Net spin moment per atom and maximum zone-centre phonon frequency without LO shift for crystals of space group Cmmm

The table lists the net spin moment per atom and maximum zone-centre phonon frequency without LO shift of 8 crystals of space group Cmmm, calculated with PBEsol in VASP 6.6.1. The mean atomic mass is not a calculated result. It follows from the formula.

| crystal | mean atomic mass (u) | net moment per atom (μB) | max. phonon at Γ, no LO shift (cm⁻¹) |
|---|---|---|---|
| Li2MnF4 | 20.7 | 0.714 | 511.21 |
| MnZnCl2F2 | 38.2 | 0.833 | 398.13 |
| MgNiF4 | 26.5 | 0.333 | 518.84 |
| NbMnO4 | 35.3 | 0.667 | 739.49 |
| Ni3Pd | 70.6 | 0.567 | 300.55 |
| Co3Pd | 70.8 | 1.361 | 288.58 |
| VCdO3 | 42.3 | 0.199 | 858.06 |
| CrSnO4 | 39.1 | 0.333 | 757.23 |

The highest maximum zone-centre phonon frequency without LO shift belongs to VCdO3, at 858.06 cm⁻¹. The lowest maximum zone-centre phonon frequency without LO shift belongs to Co3Pd, at 288.58 cm⁻¹. A higher maximum zone-centre phonon frequency without LO shift mostly goes with a smaller net spin moment per atom in this table. Li2MnF4 has a higher maximum zone-centre phonon frequency without LO shift than Ni3Pd (511.21 cm⁻¹ against 300.55 cm⁻¹). Its net spin moment per atom is nevertheless larger: 0.714 μB against 0.567 μB.